The table lists the minimum direct gaps of 16 crystals that contain gallium, calculated with PBE in GPAW 26.7.0. We relax all structures with PBEsol before these calculations. The formula alone sets the mean atomic mass, so this column is not a calculated result.

```
crystal       structure  minimum direct gap (eV)  mean atomic mass (u)
Sc2GaN3           P-3m1                      2.0                    34
Al2GaAs3           P3m1                      1.2                    58
Y2ScGaN4           P2/m                      0.5                    44
Al3Ga3In2N8          Pm                      1.2                    39
GaIn2P3           I-4m2                      0.9                    65
LuAl2GaO6            Cm                      3.3                    39
Ga3InCd2O8         R-3m                      1.4                    48
Sc2Al2GaInN6         C2                      2.1                    34
Ga5InAs3P3           Pm                      0.9                    65
AlGa2As2P            Pm                      1.2                    58
AlGaB2N4             Cm                      4.0                    22
ZnGa2S4           I-42m                      2.1                    48
GaInN2           Pmc2_1                      0.6                    53
ScAl2GaN4          P3m1                      3.1                    28
ScAlGa2Se6           R3                      0.9                    69
YGa2BN4              Cm                      1.5                    37
```

AlGaB2N4 tops the table in minimum direct gap with 4.0 eV. Y2ScGaN4 sits at the bottom with 0.5 eV. The mean atomic mass and the minimum direct gap mostly move in opposite directions across the table. Al2GaAs3 and Y2ScGaN4 go the other way. Al2GaAs3 has the higher mean atomic mass, 58 u against 44 u, and still its minimum direct gap is larger, 1.2 eV against 0.5 eV. Calculations of this kind do not show whether all of these crystals can be made, and some of them exist only on paper.